Calculations with r2SCAN in the unnamed plane-wave code gave the gap between filled and empty levels, distance to the site's neighbours and maximum atomic spin moment for 7 point defects in crystals that contain oxygen, which are tabulated below.

\begin{tabular}{lrrrrr}
\hline
crystal & crystal structure & defect & gap between filled and empty levels (eV) & mean distance to neighbours (Å) & max. spin moment of an atom (μB) \\
\hline
Cd5S4O & I-4m2 & P-doped, cell of 30 atoms & 0.3 & 2.536 & 0.40 \\
ZrO2 & P2\_1/c & Ca-doped, cell of 24 atoms & 0.7 & 2.339 & 0.60 \\
PbO2 & Pbcn & N-doped, cell of 24 atoms & 0.0 & 2.228 & 0.89 \\
In2O3 & R-3c & 6.25\% Au & 0.6 & 2.224 & 0.89 \\
BaAl2O4 & P6\_322 & Cd-doped, cell of 42 atoms & 0.0 & 2.092 & 0.17 \\
Hf2SiGeO8 & I-4m2 & Ta-doped, cell of 48 atoms & 0.3 & 1.880 & 0.25 \\
HfO2 & P4\_2/nmc & 12.5\% V & 0.6 & 1.852 & 0.84 \\
\hline
\end{tabular}

The distance to the site's neighbours and the maximum atomic spin moment did not follow each other in any evident way. Among these crystals, the distance to the site's neighbours was largest for P-doped Cd5S4O, with 2.536 Å, and smallest for HfO2 with 12.5% V, with 1.852 Å.